## Sommerfeld coefficient, maximum instantaneous d-shell moment and quasiparticle mass enhancement for a set of elemental crystals

The Sommerfeld coefficient, maximum instantaneous d-shell moment and quasiparticle mass enhancement shown below were computed for 16 elemental crystals using PBEsol+DMFT in w2dynamics. Before these calculations, the crystal structures had been relaxed with r2SCAN. DMFT describes the paramagnet at 600 K.

| crystal | structure | Sommerfeld coefficient γ (mJ/(K²·mol of atoms)) | max. instantaneous moment of a d shell (μB) | mass enhancement |
|---|---|---|---|---|
| Mo | bcc | 1.52 | 1.8 | 1.10 |
| Mo | Fddd | 1.80 | 1.8 | 1.11 |
| Ru | Fmm2 | 2.18 | 1.6 | 1.19 |
| Ru | hcp | 2.19 | 1.6 | 1.19 |
| Ti | hcp | 2.69 | 1.7 | 1.22 |
| Ru | fcc | 3.15 | 1.6 | 1.22 |
| Ti | Ibam | 3.44 | 1.7 | 1.21 |
| Nb | bcc | 3.90 | 1.7 | 1.12 |
| Rh | P6_3/mmc | 3.92 | 1.3 | 1.23 |
| Nb | fcc | 3.93 | 1.8 | 1.14 |
| Rh | hcp | 4.72 | 1.3 | 1.25 |
| Mn | fcc | 6.24 | 2.1 | 1.77 |
| Pd | P6_3/mmc | 7.60 | 0.7 | 1.30 |
| Pd | hcp | 7.78 | 0.7 | 1.31 |
| Co | fcc | 13.01 | 1.6 | 2.19 |
| Ni | fcc | 22.54 | 1.0 | 2.25 |

Crystals with a larger quasiparticle mass enhancement tend to have a larger Sommerfeld coefficient as well. An example of an exception is provided by Ti (hcp) and Nb (fcc). The quasiparticle mass enhancement is larger for Ti (hcp) (1.22) than for Nb (fcc) (1.14), but the Sommerfeld coefficient is smaller for Ti (hcp), at 2.69 mJ/(K²·mol of atoms) against 3.93 mJ/(K²·mol of atoms). Of all entries, Ni shows the largest Sommerfeld coefficient and Mo (bcc) the smallest.